### Computed band gaps of crystals that contain ruthenium

The band gaps shown here for 6 crystals that contain ruthenium were obtained by calculation, with r2SCANh as the method and VASP 6.6.1 as the program. The geometry of each crystal comes from an earlier relaxation with r2SCAN. Unlike the other columns, the mean atomic mass needs no calculation beyond the chemical formula.

```
crystal  structure  mean atomic mass (u)  band gap (eV)
Ga2Ru         Fddd                  80.2            0.7
Ga3Ru     P4_2/mnm                  77.6            1.1
Al2Ru         Fddd                  51.7            0.6
TiRuO3         R3c                  39.4            1.3
TiRuO3         R-3                  39.4            1.3
TiRuO3          Cc                  39.4            1.7
```

The mean atomic mass and the band gap tend to run against each other. Where the mean atomic mass is higher, the band gap is mostly smaller. Ga2Ru does not fit this tendency: its mean atomic mass is higher than that of Al2Ru (80.2 u against 51.7 u), yet its band gap is larger (0.7 eV against 0.6 eV).